# Calculated defect formation energy and density of states near the Fermi level of point defects in crystals that contain tantalum

The table contains 18 point defects in crystals that contain tantalum. For each crystal it shows the defect formation energy and density of states near the Fermi level, calculated with rev-vdW-DF2 in Quantum ESPRESSO 7.5.

| crystal | crystal structure | defect | defect formation energy (eV) | DOS within 0.4 eV of the Fermi level (states/eV per atom) |
|---|---|---|---|---|
| TaW2MoSe8 | Pmm2 | W-on-Se antisite (site 1 of 4), cell of 24 atoms | 4.2 | 0.10 |
| Ta2PdS6 | C2/m | Pd-on-S antisite (site 3 of 3), cell of 27 atoms | 1.8 | 0.15 |
| TaWMoS6 | Cm | W-on-S antisite (site 5 of 6), cell of 27 atoms | 4.9 | 0.21 |
| TaWSe4 | P-6m2 | Se-on-Ta antisite, cell of 24 atoms | 3.7 | 0.22 |
| TaNbW2Se8 | Pmm2 | Se vacancy (site 1 of 4), cell of 23 atoms | 2.5 | 0.24 |
| TaWS4 | P-6m2 | S vacancy (next to 3 Ta), cell of 23 atoms | 3.0 | 0.24 |
| TaMo3Se4S4 | P3m1 | Se vacancy (site 2 of 4), cell of 35 atoms | 2.9 | 0.25 |
| TaWMo2S8 | P3m1 | Ta-on-Mo antisite (site 1 of 2), cell of 36 atoms | -0.5 | 0.29 |
| TaMoTeSe3 | P3m1 | Mo-on-Se antisite (site 1 of 3), cell of 24 atoms | 3.5 | 0.30 |
| TaMoTe4 | P-6m2 | Te interstitial, cell of 25 atoms | 2.9 | 0.31 |
| TaMoSeS3 | P3m1 | Ta vacancy, cell of 23 atoms | 5.4 | 0.32 |
| Ta2PdSe6 | C2/m | Se vacancy (site 3 of 3), cell of 26 atoms | 2.7 | 0.33 |
| TaPtSe4 | P-3m1 | Pt interstitial, cell of 25 atoms | 0.9 | 0.41 |
| TaMoS4 | P-6m2 | Mo-on-S antisite (next to 3 Mo), cell of 24 atoms | 3.9 | 0.42 |
| TaWSe3S | P3m1 | W-on-Se antisite (site 1 of 3), cell of 24 atoms | 5.0 | 0.51 |
| TaWTe4 | P-6m2 | W interstitial, cell of 25 atoms | 2.5 | 0.54 |
| TaWTeS3 | P3m1 | S interstitial, cell of 25 atoms | 3.3 | 0.56 |
| TaWSe2S2 | P3m1 | W vacancy, cell of 23 atoms | 5.1 | 0.65 |

The defect formation energy is highest for the Ta vacancy in TaMoSeS3, at 5.4 eV, and lowest for the Ta-on-Mo antisite in TaWMo2S8, at -0.5 eV. In this table, the density of states near the Fermi level and the defect formation energy show no clear relation. Two conventions apply to the defect energies: the defects are neutral, and atoms are exchanged with the pure elements.